## Table of distance to the site's neighbours and change in volume per atom for point defects in crystals that contain oxygen

This entry gives distance to the site's neighbours and change in volume per atom for 12 point defects in crystals that contain oxygen. The values come from PBE calculations in VASP 6.6.1.

```
crystal	crystal structure	defect	mean distance to neighbours (Å)	change in volume (%)
MgZnO2	P3m1	Cl-doped, cell of 32 atoms	2.389	5.2
BaPbO3	Imma	8.33% N	2.255	1.3
IrO2	P4_2/mnm	Sb-doped, cell of 24 atoms	2.025	1.7
Si3SnO8	P2/m	Sb-doped, cell of 48 atoms	2.078	3.9
HfWO5	Pm	5% N, +2% biaxial strain in the (100) plane	1.899	0.1
Al2Ga2SnO8	C2/m	4.17% P	2.320	4.6
ZrHfGe2O8	I-4	In-doped, cell of 24 atoms	2.056	4.0
WO3	P-42_1m	4.17% N	1.826	0.5
TiSi2O6	C222	Sb-doped, cell of 36 atoms	2.001	1.3
WMoO6	P4mm	V-doped, −1.5% biaxial strain in the (001) plane, cell of 32 atoms	1.822	0.8
Mg6ZnSnO8	C2/m	8.33% Al	1.950	0.9
Mg2SiO4	spinel	Al-doped, cell of 56 atoms	1.810	1.1
```

For distance to the site's neighbours, the top value is 2.389 Å, for Cl-doped MgZnO2. The bottom value is 1.810 Å, for Al-doped Mg2SiO4. A larger distance to the site's neighbours mostly goes with a larger change in volume per atom in this table. HfWO5 with 5% N goes against this: its distance to the site's neighbours is larger than that of Al-doped Mg2SiO4 (1.899 Å against 1.810 Å), yet its change in volume per atom is smaller (0.1 % against 1.1 %). BaPbO3 with 8.33% N and In-doped ZrHfGe2O8 also break the trend. BaPbO3 with 8.33% N has the larger distance to the site's neighbours (2.255 Å against 2.056 Å), but its change in volume per atom of 1.3 % is smaller than the 4.0 % of In-doped ZrHfGe2O8. Crystals that contain tungsten number 3. On average their distance to the site's neighbours is 1.849 Å. For the remaining crystals it is 2.098 Å.